The values in the table are not measured but calculated: band gap, volume per atom and lattice parameter c for 6 crystals of space group Fmm2 that contain carbon, obtained with r2SCAN in VASP.

```
crystal      band gap (eV)  volume per atom (Å³)  c (Å)
Si2SnC                0.00                18.655   9.07
Si3C                  0.00                15.436   8.27
Mg2Ge2SeC2S           0.78                17.370  11.18
Na4P3C4N              2.78                21.108  11.16
Na4PC4N3              3.57                17.818  10.13
Si3CO8                6.01                15.402  11.89
```

The largest lattice parameter c in the table is that of Si3CO8, at 11.89 Å. At the other end stands Si3C, with 8.27 Å. On the whole, a larger band gap goes with a larger lattice parameter c in this table. Check Na4PC4N3 and Mg2Ge2SeC2S for yourself. Na4PC4N3 has the larger band gap (3.57 eV, against 0.78 eV for Mg2Ge2SeC2S), yet its lattice parameter c (10.13 Å) is smaller than that of Mg2Ge2SeC2S (11.18 Å).